The table below lists the distance to the site's neighbours, maximum gap near the Fermi level and change in volume per atom of 9 point defects in crystals that contain aluminium, all calculated with LDA in VASP.

| crystal | crystal structure | defect | mean distance to neighbours (Å) | max. gap near the Fermi level (eV) | change in volume (%) |
|---|---|---|---|---|---|
| InAlSb2 | R3m | Cd-doped, cell of 28 atoms | 2.7572 | 0.424 | 0.563 |
| Al2CdTe4 | I-4 | Ag-doped, cell of 35 atoms | 2.7100 | 1.519 | −1.181 |
| AlGa5AsP5 | Pm | 10% Pb | 2.6196 | 0.465 | 3.466 |
| Al6As5P | Cm | Sb-doped, cell of 24 atoms | 2.5738 | 1.023 | 2.187 |
| Al5AsP4 | R3m | Se-doped, cell of 40 atoms | 2.5010 | 1.279 | −0.330 |
| AlAs | wurtzite | 12.5% Zn | 2.4135 | 1.448 | −0.652 |
| Al2AsP | P3m1 | Zn-doped, cell of 36 atoms | 2.4010 | 0.821 | −0.320 |
| ZnAlInS4 | I-4 | Ge-doped, cell of 35 atoms | 2.3986 | 1.490 | −0.624 |
| GaAlN2 | P-4m2 | Si-doped, cell of 32 atoms | 2.2458 | 0.973 | 5.161 |

The distance to the site's neighbours ranges from 2.2458 Å for Si-doped GaAlN2 up to 2.7572 Å for Cd-doped InAlSb2. If you compare the distance to the site's neighbours with the maximum gap near the Fermi level, you will not find a consistent pattern in this table. With distances to the site's neighbours of 2.4135 Å and 2.4010 Å, AlAs with 12.5% Zn and Zn-doped Al2AsP are practically alike in this respect, but their maximum gaps near the Fermi level of 1.448 eV and 0.821 eV are clearly apart.